**The distance to the site's neighbours and change in volume per atom of point defects in crystals that contain nitrogen**

What follows is a table of 13 point defects in crystals that contain nitrogen. For each, the distance to the site's neighbours and change in volume per atom come from calculations with PBEsol, carried out in the unnamed plane-wave code.

```json
[
  {"crystal": "ZrHfTi2N4", "crystal structure": "I-4m2", "defect": "V-doped, cell of 32 atoms", "mean distance to neighbours (Å)": 2.18, "change in volume (%)": -0.4},
  {"crystal": "Ti4AlN3", "crystal structure": "P6_3/mmc", "defect": "4.17% C", "mean distance to neighbours (Å)": 2.11, "change in volume (%)": 0.1},
  {"crystal": "Ti2GaN", "crystal structure": "P6_3/mmc", "defect": "Al-doped, cell of 32 atoms", "mean distance to neighbours (Å)": 2.88, "change in volume (%)": 0.2},
  {"crystal": "NbN", "crystal structure": "WC type", "defect": "Ag-doped, cell of 54 atoms", "mean distance to neighbours (Å)": 2.38, "change in volume (%)": 0.4},
  {"crystal": "ScAl2N3", "crystal structure": "P6_3mc", "defect": "4.17% C", "mean distance to neighbours (Å)": 2.04, "change in volume (%)": 0.6},
  {"crystal": "HfMoCN", "crystal structure": "P3m1", "defect": "Sn-doped, cell of 36 atoms", "mean distance to neighbours (Å)": 2.43, "change in volume (%)": 0.8},
  {"crystal": "AlN", "crystal structure": "rock salt", "defect": "6.25% C", "mean distance to neighbours (Å)": 2.03, "change in volume (%)": 1.1},
  {"crystal": "Hf3VN4", "crystal structure": "Cmmm", "defect": "B-doped, cell of 32 atoms", "mean distance to neighbours (Å)": 2.22, "change in volume (%)": 1.1},
  {"crystal": "AlGa7N8", "crystal structure": "P3m1", "defect": "12.5% C", "mean distance to neighbours (Å)": 2.00, "change in volume (%)": 1.2},
  {"crystal": "Hf3N4", "crystal structure": "I-43d", "defect": "16.7% Pd", "mean distance to neighbours (Å)": 2.33, "change in volume (%)": 1.6},
  {"crystal": "Si2Ge3SnN8", "crystal structure": "Pm", "defect": "Al-doped, cell of 28 atoms", "mean distance to neighbours (Å)": 1.86, "change in volume (%)": 1.6},
  {"crystal": "NbCrW2N4", "crystal structure": "P3m1", "defect": "4.17% S", "mean distance to neighbours (Å)": 2.32, "change in volume (%)": 2.0},
  {"crystal": "InN", "crystal structure": "wurtzite", "defect": "Cl-doped, cell of 36 atoms", "mean distance to neighbours (Å)": 2.64, "change in volume (%)": 4.2}
]
```

There is no evident pattern connecting the change in volume per atom with the distance to the site's neighbours among these crystals.